## Table of band gap and ionisation energy, films with (010) faces

Listed here are 18 films with (010) faces together with their band gap and ionisation energy, each calculated with PW91 in GPAW 26.7.0. Structural relaxation was carried out separately, with PBEsol, before the present calculations.

```
crystal           crystal structure                     film  band gap (eV)  ionisation energy (eV)
SnPb2TeSe2(010)                Immm                   13.1 Å          0.437                     3.9
Si5Sn(010)                     Imm2         11.9 Å, H-capped          0.613                     4.4
Si3GeSn2(010)                  Imm2          8.3 Å, H-capped          0.771                     4.4
Si3Ge2Sn(010)                  Imm2          8.1 Å, H-capped          0.890                     4.5
In6Sb2AsP3(010)                  Cm                   13.0 Å          0.709                     4.7
Al3GaSb3P(010)                   Cm                    8.5 Å          0.828                     4.8
In3As2P(010)                   Imm2                   12.8 Å          0.814                     4.9
AlGa2In2As5(010)                 Cm                    8.2 Å          1.190                     5.0
Si7C(010)                        Cm                    3.6 Å          0.721                     5.0
MgZn2CdO4(010)                    –  11 Å, Cd at the surface          0.681                     5.1
MgZnO2(010)                       –  11 Å, Mg at the surface          1.744                     5.3
MgZn2SnO4(010)                    –  11 Å, Sn at the surface          2.116                     5.4
AlGa2InS6(010)                   Cm                    3.7 Å          1.515                     5.5
GaAlP2(010)                  Pmc2_1                   13.3 Å          1.645                     5.5
Nb2O5(010)                     Pmmn                    6.4 Å          1.638                     5.8
GeTe2O6(010)                 P2_1/c                   13.8 Å          2.564                     6.8
GeSnO4(010)                    Cmmm                    9.8 Å          0.871                     7.1
SnSiO4(010)                    Cmmm                    6.4 Å          1.617                     7.4
```

On the whole, the band gap is larger where the ionisation energy is higher, though the tendency is not strict. The tendency does not hold for MgZn2CdO4(010) and Si3Ge2Sn(010). Although the ionisation energy of MgZn2CdO4(010) is higher (5.1 eV, compared with 4.5 eV), its band gap of 0.681 eV is smaller than the 0.890 eV of Si3Ge2Sn(010).